### A comparison of band gap, electron affinity and ionisation energy among films with (010) faces

The band gap, electron affinity and ionisation energy shown below for 14 films with (010) faces were calculated with PBE, with every run done in CP2K 2026.2. All calculations start from structures previously relaxed with PBEsol.

| crystal | crystal structure | film | band gap (eV) | electron affinity (eV) | ionisation energy (eV) |
|---|---|---|---|---|---|
| Ge2SiN4(010) | P2_1/m | 4.5 Å | 0.56 | 5.5 | 6.02 |
| Hg2SeS(010) | Cm | 8.5 Å | 0.94 | 4.5 | 5.49 |
| Si4GeC(010) | Imm2 | 3.6 Å | 0.31 | 4.3 | 4.61 |
| Sc2GeTe2Se2(010) | Imm2 | 8.5 Å | 0.56 | 4.1 | 4.71 |
| Ge4TeSeS2(010) | Cm | 7.9 Å | 0.81 | 4.1 | 4.94 |
| MnCd2S3(010) | Imm2 | 6.0 Å | 0.94 | 4.0 | 4.96 |
| Mg2SnO4(010) | Pbam | 9.8 Å | 2.97 | 3.8 | 6.80 |
| Si5Ge(010) | Imm2 | 11.6 Å, H-capped | 1.13 | 3.5 | 4.60 |
| Sc3In2N5(010) | Immm | 6.9 Å | 0.89 | 3.2 | 4.07 |
| Lu3InN4(010) | C2/m | 8.3 Å | 0.32 | 3.1 | 3.39 |
| Sc4AlInN6(010) | C2/m | 9.4 Å | 0.96 | 2.6 | 3.52 |
| Ca2SnO4(010) | Pbam | 14.5 Å | 2.75 | 2.3 | 5.05 |
| BaSeO3(010) | P2_1/m | 5.6 Å | 4.44 | 1.8 | 6.21 |
| CaH2(010) | Pnma | 7.1 Å | 3.12 | 1.3 | 4.41 |

At the two ends of the electron affinity range stand Ge2SiN4(010), at the top with 5.5 eV, and CaH2(010), at the bottom with 1.3 eV. Sorting the table by electron affinity shows the band gap mostly decreasing as the electron affinity increases. Hg2SeS(010) goes against the trend when set beside Lu3InN4(010). Its electron affinity is larger, 4.5 eV against 3.1 eV, while its band gap is larger, 0.94 eV against 0.32 eV. Averaged over the 5 crystals that contain germanium, the electron affinity is 4.3 eV. For the remaining crystals the mean is 3.0 eV.